The table below gives density of states near the Fermi level and mean nearest-neighbour distance for 11 films with (101) faces, calculated with r2SCAN using the unnamed plane-wave code.

```
crystal          crystal structure                     film  DOS within 0.2 eV of the Fermi level (states/eV per atom)  mean nearest-neighbour distance (Å)
MgZnPd2(101)                     –   9 Å, Mg at the surface                                                       0.31                               2.5978
Al3CuRu2(101)               P4/mmm                   11.4 Å                                                       0.40                               2.4975
Mg2TaPt3(101)               P4/mmm                   11.1 Å                                                       0.42                               2.6938
CoCuSn4(101)                P4/mmm                   14.4 Å                                                       0.45                               2.6569
Ti4AlRu5(101)               P4/mmm                    6.0 Å                                                       0.45                               2.4368
TlNi2S2(101)                I4/mmm                    3.6 Å                                                       0.61                               2.3224
CoSn2(101)                  I4/mcm                    6.1 Å                                                       0.63                               2.5819
Co2Sn3Bi(101)                    –   8 Å, Bi at the surface                                                       0.75                               2.6016
Ta10Ni2Si3(101)                  –  10 Å, Ni at the surface                                                       0.92                               2.5459
Th2Cu(101)                  I4/mcm                   11.1 Å                                                       1.14                               2.9097
Zr2Rh(101)                  I4/mcm                    4.2 Å                                                       1.14                               2.5530
```

The largest mean nearest-neighbour distance here is that of Th2Cu(101), 2.9097 Å, and the smallest is that of TlNi2S2(101), 2.3224 Å. The mean nearest-neighbour distance and the density of states near the Fermi level do not follow each other in any clear way here. MgZnPd2(101) (2.5978 Å) and Co2Sn3Bi(101) (2.6016 Å) are close in mean nearest-neighbour distance, but their densities of states near the Fermi level differ clearly, at 0.31 states/eV per atom and 0.75 states/eV per atom.